The table that follows gives calculated values of mean nearest-neighbour distance and surface energy for 14 films with (010) faces that contain oxygen. All calculations were run in LAMMPS with rigid-ion Morse.

| crystal | crystal structure | film | mean nearest-neighbour distance (Å) | surface energy (J/m²) |
|---|---|---|---|---|
| TiSiO4(010) | Cmmm | 6.2 Å | 1.7704 | 1.532 |
| Ca3MnO4(010) | C2/m | 5.0 Å | 2.2707 | 1.502 |
| Li2TiO3(010) | C2/c | 12.8 Å | 1.9199 | 2.115 |
| Mg5ZnO6(010) | Cmmm | 6.3 Å | 2.1050 | 1.102 |
| GeSnO4(010) | P2_1/c | 7.0 Å | 1.8261 | 2.081 |
| CaSc2ZrO6(010) | P2_1/c | 10.3 Å | 2.0612 | 1.240 |
| SrZnO2(010) | Pnma | 6.6 Å | 2.0639 | 1.181 |
| Mg2SnO4(010) | Pbam | 9.8 Å | 1.9702 | 1.220 |
| ZrGeO4(010) | Cmmm | 6.8 Å | 1.9069 | 2.029 |
| BaSr4O5(010) | Immm | 7.8 Å | 2.5846 | 0.568 |
| TiO2(010) | Pbca | 13.9 Å | 1.8694 | 2.011 |
| Li2TiCoO4(010) | C2/m | 5.9 Å | 1.8937 | 1.606 |
| SrCa3O4(010) | C2/m | 6.9 Å | 2.3557 | 1.320 |
| MgZnO2(010) | Cm | 8.1 Å | 1.9423 | 1.273 |

Broadly speaking, mean nearest-neighbour distance and surface energy move in opposite directions: the crystals whose mean nearest-neighbour distance is larger mostly show a lower surface energy. A comparison of Li2TiO3(010) with TiSiO4(010) runs the other way. With 1.9199 Å against 1.7704 Å, the mean nearest-neighbour distance of Li2TiO3(010) is larger, while its surface energy, 2.115 J/m² against 1.532 J/m², is higher.